The following table lists 14 crystals of two elements together with their minimum direct gaps, values that were obtained from optB88-vdW calculations carried out in VASP. Before these calculations were carried out, the crystal structures had been relaxed with a different method, PBE. The column of mean atomic masses stands apart from the rest, as these values follow from the formula rather than from the calculations.

```json
[
  {"crystal": "CdSe (zinc blende)", "mean atomic mass (u)": 96, "minimum direct gap (eV)": 0.4},
  {"crystal": "HfO2 (fluorite)", "mean atomic mass (u)": 70, "minimum direct gap (eV)": 3.8},
  {"crystal": "Ta2O5 (Pmmn)", "mean atomic mass (u)": 63, "minimum direct gap (eV)": 2.9},
  {"crystal": "In2O3 (R-3c)", "mean atomic mass (u)": 56, "minimum direct gap (eV)": 1.0},
  {"crystal": "In2O3 (Pbcn)", "mean atomic mass (u)": 56, "minimum direct gap (eV)": 0.8},
  {"crystal": "SiGe (Cm)", "mean atomic mass (u)": 50, "minimum direct gap (eV)": 0.9},
  {"crystal": "SiGe (Pnma)", "mean atomic mass (u)": 50, "minimum direct gap (eV)": 0.3},
  {"crystal": "ZnCl2 (I-42d)", "mean atomic mass (u)": 45, "minimum direct gap (eV)": 4.0},
  {"crystal": "ZrO2 (Pnma)", "mean atomic mass (u)": 41, "minimum direct gap (eV)": 3.0},
  {"crystal": "TiO2 (Pbca)", "mean atomic mass (u)": 27, "minimum direct gap (eV)": 2.4},
  {"crystal": "Al2O3 (C2/m)", "mean atomic mass (u)": 20, "minimum direct gap (eV)": 4.8},
  {"crystal": "SiO2 (Pna2_1)", "mean atomic mass (u)": 20, "minimum direct gap (eV)": 5.5},
  {"crystal": "SiO2 (P3_221)", "mean atomic mass (u)": 20, "minimum direct gap (eV)": 5.8},
  {"crystal": "SiO2 (P2_12_12_1)", "mean atomic mass (u)": 20, "minimum direct gap (eV)": 5.4}
]
```

Looking across the table, the minimum direct gap is mostly smaller where the mean atomic mass is higher, even if this does not hold for every pair of crystals. HfO2 runs against this tendency: its mean atomic mass of 70 u is higher than that of SiGe (Cm) (50 u), yet its minimum direct gap, 3.8 eV, is larger than the 0.9 eV found for SiGe (Cm). A further exception is found for Ta2O5 and SiGe (Pnma). Of the two, Ta2O5 has the higher mean atomic mass (63 u against 50 u), yet its minimum direct gap of 2.9 eV is larger than the 0.3 eV of SiGe (Pnma). Taken as a group, the 10 crystals that contain oxygen show a mean minimum direct gap of 3.5 eV, compared with 1.4 eV for the others. Of all the crystals listed, SiO2 (P3_221) shows the largest minimum direct gap (5.8 eV), while the smallest minimum direct gap belongs to SiGe (Pnma) (0.3 eV).